The table lists 8 sheets that contain selenium together with their band gap, electron affinity and ionisation energy. All values were calculated with LDA in GPAW 26.7.0. Before these calculations, each structure had been relaxed with r2SCAN+rVV10.

```
crystal            form  band gap (eV)  electron affinity (eV)  ionisation energy (eV)
GeSnSeS        2 layers            0.9                     4.2                    5.05
Ge2TeSe        2 layers            0.9                     3.7                    4.58
Ge2Sb2Se5      2 layers            0.3                     5.0                    5.24
Ge2Bi2Se5  single layer            0.6                     5.1                    5.70
SnSe           2 layers            0.8                     3.9                    4.69
Sn2TeSe        2 layers            0.8                     3.7                    4.55
Sb4Te3Se3  single layer            0.3                     4.8                    5.09
PtSnSe4        3 layers            0.4                     5.2                    5.56
```

Sorting the rows by electron affinity reveals a pattern. Crystals whose electron affinity is larger tend to have a band gap that is smaller, though not in every case. Not every pair fits. Compare GeSnSeS (electron affinity 4.2 eV, band gap 0.9 eV) with Sn2TeSe (electron affinity 3.7 eV, band gap 0.8 eV). The electron affinity is larger for GeSnSeS, and yet the band gap is larger. A further exception comes from Ge2Bi2Se5 and Sb4Te3Se3. Here Ge2Bi2Se5 has a larger electron affinity of 5.1 eV, while Sb4Te3Se3 has 4.8 eV. Even so, the band gap of Ge2Bi2Se5 is larger: 0.6 eV against 0.3 eV.